### Table of formation energy and density of states near the Fermi level for crystals that contain niobium

The table below lists the formation energy and density of states near the Fermi level of 17 crystals that contain niobium, all calculated with PBE in VASP 6.6.1.

\begin{tabular}{lrrr}
\hline
crystal & structure & formation energy (eV/atom) & DOS within 0.2 eV of the Fermi level (states/eV per atom) \\
\hline
Ba2NbPO6 & P4/mmm & -2.3708 & 0.06 \\
Na2NbZnO4 & P-6m2 & -1.8123 & 0.13 \\
Nb3VN4 & P-6m2 & -1.1349 & 0.15 \\
BaSrNb2O6 & P4/mmm & -2.8630 & 0.25 \\
Zr3Nb2N5 & R-3m & -1.4533 & 0.39 \\
NbNiSi2 & I-4m2 & -0.4093 & 0.41 \\
Zr3NbN4 & Pm-3m & -1.5611 & 0.42 \\
TaNbP2 & Pmc2\_1 & -0.2473 & 0.43 \\
NbMnBi2 & P-3m1 & 0.3043 & 0.54 \\
ZrTiNb2Si4 & Pmm2 & -0.4172 & 0.56 \\
Nb4PBr & P4mm & -0.3406 & 0.65 \\
TaNbSiC & R3m & -0.4260 & 0.68 \\
TaNb2P3 & P-3m1 & -0.5692 & 0.73 \\
TiNbCu2 & Pmm2 & 0.1443 & 0.74 \\
YNbZnPd & Pm & -0.1875 & 1.01 \\
NbGe3 & Pm-3n & 0.1480 & 1.11 \\
TaNbPt6 & P4/mmm & -0.5303 & 1.30 \\
\hline
\end{tabular}

There is a general tendency for the density of states near the Fermi level to be higher where the formation energy is higher. One deviation concerns NbMnBi2 and TaNbPt6, where the formation energy is higher for NbMnBi2 (0.3043 eV/atom, compared with -0.5303 eV/atom for TaNbPt6) but the density of states near the Fermi level of NbMnBi2 (0.54 states/eV per atom) is lower than that of TaNbPt6 (1.30 states/eV per atom). The tendency is also broken by TaNbP2 and TaNb2P3, since TaNbP2, despite its higher formation energy (-0.2473 eV/atom, compared with -0.5692 eV/atom for TaNb2P3), has a density of states near the Fermi level of 0.43 states/eV per atom, which is lower than the 0.73 states/eV per atom of TaNb2P3. Across the table, the formation energy ranges from -2.8630 eV/atom for BaSrNb2O6 to 0.3043 eV/atom for NbMnBi2. Averaged over the 3 entries that contain oxygen, the formation energy is -2.3487 eV/atom, whereas the remaining crystals average -0.4772 eV/atom.